### Minimum direct gap, surface energy, electron affinity and ionisation energy calculated for films with (11-20) faces that contain tellurium

We calculated the minimum direct gap, surface energy, electron affinity and ionisation energy of 18 films with (11-20) faces that contain tellurium with PBEsol in Quantum ESPRESSO. The results are collected in the table.

| crystal | crystal structure | film | minimum direct gap (eV) | surface energy (J/m²) | electron affinity (eV) | ionisation energy (eV) |
|---|---|---|---|---|---|---|
| Zn3Te2S(11-20) | P3m1 | 4.1 Å | 2.570 | 0.239 | 3.03 | 5.60 |
| MgTe(11-20) | wurtzite | 16.0 Å | 2.553 | 0.334 | 3.32 | 5.87 |
| ZnCd4Te4Se(11-20) | R3m | 4.5 Å | 1.979 | 0.233 | 3.46 | 5.44 |
| ZnCdTe2(11-20) | P3m1 | 8.8 Å | 1.806 | 0.230 | 3.58 | 5.39 |
| Cd4HgTe5(11-20) | R3m | 4.6 Å | 1.802 | 0.212 | 3.50 | 5.30 |
| ZnCd4Te5(11-20) | R3m | 6.8 Å | 1.544 | 0.284 | 3.70 | 5.25 |
| MgCd3Te2S2(11-20) | R3m | 8.7 Å | 1.534 | 0.277 | 4.08 | 5.61 |
| Zn4HgTe5(11-20) | R3m | 8.7 Å | 1.417 | 0.269 | 3.72 | 5.13 |
| YTeF(11-20) | R-3m | 8.2 Å | 1.370 | 0.451 | 3.59 | 4.66 |
| Sn2TeS(11-20) | R-3m | 4.3 Å | 1.335 | 0.225 | 3.68 | 4.79 |
| CdPb4Te4S(11-20) | R3m | 4.4 Å | 1.317 | 0.216 | 3.68 | 4.90 |
| MgHgTeSe(11-20) | R3m | 11.1 Å | 0.977 | 0.265 | 4.39 | 5.36 |
| GeSnTeSe(11-20) | R3m | 4.2 Å | 0.852 | 0.269 | 3.92 | 4.69 |
| AgInTe2(11-20) | P3m1 | 6.8 Å | 0.848 | 0.226 | 4.34 | 5.14 |
| SnPb4Te5(11-20) | R-3m | 9.1 Å | 0.798 | 0.326 | 3.97 | 4.66 |
| SnPb2Te2Se(11-20) | P-3m1 | 8.9 Å | 0.717 | 0.341 | 3.96 | 4.60 |
| ScZn2Te3H(11-20) | P-6m2 | 9.7 Å | 0.490 | 0.331 | 4.34 | 4.83 |
| Cd2Pb3Te2S3(11-20) | R3m | 6.3 Å | 0.384 | 0.437 | 4.30 | 4.60 |

In general, the electron affinity is smaller where the minimum direct gap is larger. The tendency fails for MgCd3Te2S2(11-20) and CdPb4Te4S(11-20). Although MgCd3Te2S2(11-20) has the larger minimum direct gap, 1.534 eV against 1.317 eV, its electron affinity of 4.08 eV is larger than the 3.68 eV of CdPb4Te4S(11-20). In this set, Cd2Pb3Te2S3(11-20) has the smallest minimum direct gap, 0.384 eV, and Zn3Te2S(11-20) the largest, 2.570 eV. Of the crystals in the table, 4 contain lead. Their mean minimum direct gap is 0.804 eV, while the others average 1.506 eV.